### Crystals that contain sulfur, density, mean nearest-neighbour distance and effective hole mass

For 9 crystals that contain sulfur, density, mean nearest-neighbour distance and effective hole mass were calculated with LDA in CP2K, and the table gives the results. Mean atomic mass needs no calculation and is derived from the formula.

| crystal | density (g/cm³) | mean atomic mass (u) | mean nearest-neighbour distance (Å) | hole mass (mₑ) |
|---|---|---|---|---|
| Pb5Te4S (C2/m) | 8.64 | 157.85 | 3.09 | 0.076 |
| Sc2Sb2Te3S3 (Cm) | 5.24 | 81.24 | 2.67 | 0.233 |
| Cd3SeS2 (Imm2) | 5.24 | 80.05 | 2.53 | 0.198 |
| MoSeS (C2/m) | 6.23 | 68.99 | 2.42 | 0.795 |
| GaAg2BSe2S2 (C2) | 5.57 | 64.79 | 2.14 | 0.660 |
| Al4Te2SeS (P3m1) | 3.77 | 59.27 | 2.50 | 0.357 |
| CaZnSeS (R3m) | 3.52 | 54.12 | 2.42 | 0.490 |
| Al4TeSe2S (P3m1) | 3.58 | 53.19 | 2.45 | 0.304 |
| Al2GaInS6 (R3) | 3.97 | 43.09 | 2.38 | 0.619 |

Broadly, density rises with mean atomic mass. The tendency fails for Sc2Sb2Te3S3 and MoSeS: mean atomic mass 81.24 u against 68.99 u, density 5.24 g/cm³ against 6.23 g/cm³. The crystal with the higher mean atomic mass, Sc2Sb2Te3S3, has the lower density. Although the atoms of Sc2Sb2Te3S3 are heavier than those of MoSeS, Sc2Sb2Te3S3 is less dense. The reason is the volume per atom, 25.73 Å³ for Sc2Sb2Te3S3 against 18.38 Å³ for MoSeS. The highest density is that of Pb5Te4S, at 8.64 g/cm³, and the lowest is that of CaZnSeS, at 3.52 g/cm³.

Densities from LDA are usually slightly too high, because its volumes are slightly smaller than measured.